For 15 crystals of four elements, we calculated the Poisson's ratio and elastic constant C33 with PET-MAD-S 1.6 in UPET, and the results are gathered in the table below.

| crystal | Poisson's ratio | C33 (GPa) |
|---|---|---|
| HfNbW4C6 (P3m1) | 0.30 | 435.0 |
| HfNb2V2N5 (R3m) | 0.32 | 391.4 |
| Y2Sc5GaN8 (P4/mmm) | 0.20 | 381.3 |
| Ti3Al2RuN2 (P3m1) | 0.20 | 304.9 |
| NaLiNb2O4 (P-3m1) | 0.22 | 228.3 |
| In4Sb2AsP (P3m1) | 0.30 | 101.0 |
| LiGaPdH6 (P-31c) | 0.29 | 98.0 |
| AlGa2SbAs2 (I-4m2) | 0.25 | 94.9 |
| Ba2CaWSe6 (I4/m) | 0.38 | 91.4 |
| Cd5HgTe3S3 (P3m1) | 0.38 | 75.9 |
| CaAl4PbTe8 (P422) | 0.29 | 73.3 |
| K2Ag2TeSe (P4mm) | 0.29 | 43.9 |
| Rb2LiRhBr6 (P-3m1) | 0.33 | 28.6 |
| K2ZnCdSb2 (P-6m2) | 0.20 | 23.4 |
| CaAlGaSe4 (I-4) | 0.31 | 22.9 |

The mean Poisson's ratio is 0.24 among the 3 crystals that contain nitrogen and 0.29 among the rest. If we compare the Poisson's ratio with the elastic constant C33, no consistent pattern appears for these crystals.